For 13 crystals of space group I4/mmm, degree of spin polarisation near the Fermi level, density of states near the Fermi level and maximum atomic spin moment were calculated with PBE in VASP 6.6.1 and are given in the table. These calculations used structures relaxed previously with PBEsol. The mean atomic mass was not calculated but followed from the formula.

| crystal | degree of spin polarisation (%) | DOS within 0.2 eV of the Fermi level (states/eV per atom) | mean atomic mass (u) | max. spin moment of an atom (μB) |
|---|---|---|---|---|
| Hf2Nb2VN5 | 11 | 0.5 | 66.38 | 0.8 |
| SrCo2As2 | 29 | 0.7 | 71.07 | 0.4 |
| VPt3 | 30 | 0.9 | 159.05 | 0.6 |
| CrNi3 | 39 | 0.9 | 57.02 | 1.3 |
| Ba2Ni2S2OF2 | 41 | 0.5 | 56.68 | 0.7 |
| Ni2Cu2Ru | 45 | 1.3 | 69.11 | 0.5 |
| CoAgSn | 45 | 1.0 | 95.17 | 0.5 |
| FeCo2 | 48 | 0.8 | 57.90 | 2.5 |
| Ni2Cu2Ir | 48 | 1.4 | 87.34 | 0.5 |
| MnNi2Cu2 | 49 | 1.2 | 59.88 | 2.8 |
| FeNi2 | 52 | 0.8 | 57.74 | 2.6 |
| Sr2VO4 | 83 | 0.3 | 41.45 | 0.7 |
| MgFe2O3 | 90 | 0.4 | 30.67 | 3.6 |

At the top of the range in maximum atomic spin moment stood MgFe2O3 with 3.6 μB, and at the bottom SrCo2As2 with 0.4 μB. Where the maximum atomic spin moment was larger, the mean atomic mass was mostly lower. Against this tendency, MnNi2Cu2 had a larger maximum atomic spin moment than Sr2VO4 (2.8 μB and 0.7 μB) but a higher mean atomic mass (59.88 u and 41.45 u).